## Computed mean nearest-neighbour distance, minimum direct gap and density across crystals that contain aluminium

The values below are mean nearest-neighbour distance, minimum direct gap and density of 18 crystals that contain aluminium, computed with MS2 as implemented in GPAW 26.7.0. The mean atomic mass requires no calculation beyond the formula itself.

| crystal | structure | mean nearest-neighbour distance (Å) | mean atomic mass (u) | minimum direct gap (eV) | density (g/cm³) |
|---|---|---|---|---|---|
| Al4SeCN2 | I-42m | 1.9978 | 28.4 | 0.709 | 3.58 |
| LiZrAlPd | F-43m | 2.7389 | 57.9 | 1.069 | 6.08 |
| AlIn2AsP2 | P3m1 | 2.4935 | 65.6 | 1.094 | 4.43 |
| AlBAs2 | P-4m2 | 2.2168 | 46.9 | 1.113 | 4.32 |
| AlInAs2 | P-4m2 | 2.5112 | 72.9 | 1.187 | 4.78 |
| AlInAsP | P3m1 | 2.4760 | 61.9 | 1.261 | 4.27 |
| LiHfAlPd | F-43m | 2.7180 | 79.7 | 1.315 | 8.56 |
| AlGeP | P3m1 | 2.3783 | 43.5 | 1.467 | 3.38 |
| Al2GaInAs3P | Pm | 2.4444 | 61.8 | 1.518 | 4.37 |
| AlIn2P3 | I-4m2 | 2.4653 | 58.3 | 1.798 | 4.07 |
| AlGa2AsP2 | P3m1 | 2.3905 | 50.5 | 1.805 | 3.93 |
| AlB2AsP2 | P3m1 | 2.0339 | 30.9 | 2.144 | 3.40 |
| AlAs | wurtzite | 2.4596 | 51.0 | 2.304 | 3.68 |
| AlBN2 | P-4m2 | 1.6924 | 16.5 | 3.471 | 3.39 |
| LiAlC | half-Heusler | 2.1214 | 15.3 | 3.676 | 2.59 |
| Cs2AlGaS4 | C2 | 2.6217 | 61.3 | 3.776 | 3.24 |
| ScAl3N4 | P-43m | 1.9359 | 22.7 | 3.905 | 3.30 |
| Li3AlH6 | R-3 | 1.7759 | 5.4 | 4.432 | 1.05 |

The largest minimum direct gap in the table belongs to Li3AlH6 (4.432 eV), the smallest to Al4SeCN2 (0.709 eV). Crystals with a larger minimum direct gap mostly have a lower density, though not without exception. LiHfAlPd has a larger minimum direct gap than Al4SeCN2 (1.315 eV against 0.709 eV), yet its density is higher: 8.56 g/cm³ against 3.58 g/cm³. AlAs and AlGeP also break the tendency: AlAs has the larger minimum direct gap, 2.304 eV compared with 1.467 eV, while its density of 3.68 g/cm³ is higher than the 3.38 g/cm³ of AlGeP.